The mean nearest-neighbour distance and density of 9 crystals of space group P-3m1 that contain tin were calculated with MS2 in VASP 6.6.1 and are listed below. Unlike the other columns, the mean atomic mass is not a result of the calculations but of the formula.

```
crystal	mean nearest-neighbour distance (Å)	mean atomic mass (u)	density (g/cm³)
Li2SnN2	2.087	32.12	5.384
SiSn	2.543	73.40	4.540
GeSn2Te3	3.051	115.47	6.596
CuPd5Sn6	2.687	108.99	9.357
CuAg5Sn6	2.739	109.60	8.438
CuAu5Sn6	2.733	146.72	11.369
CoCuSn2	2.539	89.97	8.738
Ni5CuSn6	2.533	89.11	8.795
Co5CuSn6	2.542	89.21	8.897
```

Of all entries, GeSn2Te3 has the largest mean nearest-neighbour distance and Li2SnN2 the smallest: 3.051 Å and 2.087 Å. In most cases, the crystal with the higher mean atomic mass also has the larger mean nearest-neighbour distance. This does not hold for CoCuSn2 and SiSn. The mean atomic mass of CoCuSn2, 89.97 u, exceeds the 73.40 u of SiSn, but the mean nearest-neighbour distance of CoCuSn2 is smaller: 2.539 Å against 2.543 Å.